# Mean nearest-neighbour distance, density and band gap of crystals that contain sulfur, calculated values

I computed the mean nearest-neighbour distance, density and band gap for 15 crystals that contain sulfur with r2SCAN, using GPAW, and collect the results in the following table. I did not calculate the mean atomic mass. It is fixed by the chemical formula alone.

\begin{tabular}{lrrrr}
\hline
crystal & mean nearest-neighbour distance (Å) & mean atomic mass (u) & density (g/cm³) & band gap (eV) \\
\hline
HgPtS2 (P3m1) & 2.6516 & 114.9 & 8.018 & 0.5 \\
Pb2TeS (R-3m) & 3.0710 & 143.5 & 7.847 & 0.8 \\
CdPbTeS (R3m) & 2.9114 & 119.8 & 7.357 & 0.5 \\
SnPb3Se2S2 (Pmm2) & 2.8523 & 120.3 & 7.185 & 0.5 \\
Pd2TeSeS2 (Pc) & 2.3387 & 80.6 & 5.821 & 0.4 \\
Ga2AgAsSeS (C222\_1) & 2.4062 & 72.2 & 5.173 & 0.5 \\
ZnCd3TeS3 (R3m) & 2.4657 & 78.3 & 5.022 & 1.2 \\
ZrSO (half-Heusler) & 2.4912 & 46.4 & 4.859 & 1.5 \\
Li2BiSbS4 (P4/mmm) & 2.6793 & 59.1 & 4.718 & 0.0 \\
TaNbS8 (P422) & 2.2567 & 53.0 & 4.661 & 0.0 \\
GeS (NiAs type) & 2.7236 & 52.3 & 4.331 & 0.0 \\
Al4Cu4TeSe3S4 (P1) & 2.3430 & 53.4 & 4.291 & 1.7 \\
AlInS3 (R3c) & 2.4267 & 47.6 & 4.041 & 2.2 \\
Na4SeS5 (Cm) & 2.4664 & 33.1 & 2.537 & 1.3 \\
Li2S (P6\_3/mmc) & 2.3017 & 15.3 & 1.612 & 3.6 \\
\hline
\end{tabular}

Crystals with a higher mean atomic mass mostly have a higher density as well. One counterexample is Al4Cu4TeSe3S4 compared with ZrSO. Its mean atomic mass is higher (53.4 u versus 46.4 u), while its density is lower (4.291 g/cm³ versus 4.859 g/cm³).

Although the atoms of Al4Cu4TeSe3S4 are heavier, Al4Cu4TeSe3S4 is the less dense of the two. The reason is its larger volume per atom, 20.7 Å³ compared with 15.9 Å³ for ZrSO. Of the crystals in the table, 3 contain lead. Their mean density is 7.463 g/cm³, against 4.590 g/cm³ for the remaining ones. The density is highest for HgPtS2, with 8.018 g/cm³, and lowest for Li2S, with 1.612 g/cm³.